**Volumes per atom for crystals that contain phosphorus**

Below are volumes per atom for 14 crystals that contain phosphorus. The values were computed with GFN1-xTB, using tblite. Mean atomic masses are taken from the formulas, not from the calculations.

```
crystal         structure  mean atomic mass (u)  volume per atom (Å³)
Al4GaAs2P3           Imm2                    42                  21.7
GaInP2                 Cm                    62                  24.0
AlIn5B2P8              Pm                    54                  21.9
Al3Ga2InAsP5           Cm                    47                  22.4
Al2GaP3                Cc                    36                  21.8
AlP           zinc blende                    29                  21.5
Al2AsP              P-6m2                    40                  17.0
Al2In5As5P2           R3m                    76                  25.4
Ga3AsP2              C222                    58                  22.9
Al3InAsP3            Pmm2                    45                  22.6
B2PN                   Pm                    17                  12.3
B5SbP6               Amm2                    30                  17.1
Ga5SbP4              Imm2                    59                  23.6
AlB7P8               Pmm2                    22                  17.1
```

Crystals with a larger volume per atom mostly have a higher mean atomic mass as well. Compare AlP and Al2AsP: volume per atom 21.5 Å³ against 17.0 Å³, mean atomic mass 29 u against 40 u. Here the larger volume per atom comes with a mean atomic mass that is lower. Of the crystals listed, 4 contain boron. Their mean volume per atom is 17.1 Å³, against 22.3 Å³ for the others. Similar volume per atom, different mean atomic mass: AlIn5B2P8 (21.9 Å³, 54 u) and AlP (21.5 Å³, 29 u). The largest volume per atom belongs to Al2In5As5P2, at 25.4 Å³. The smallest belongs to B2PN, at 12.3 Å³.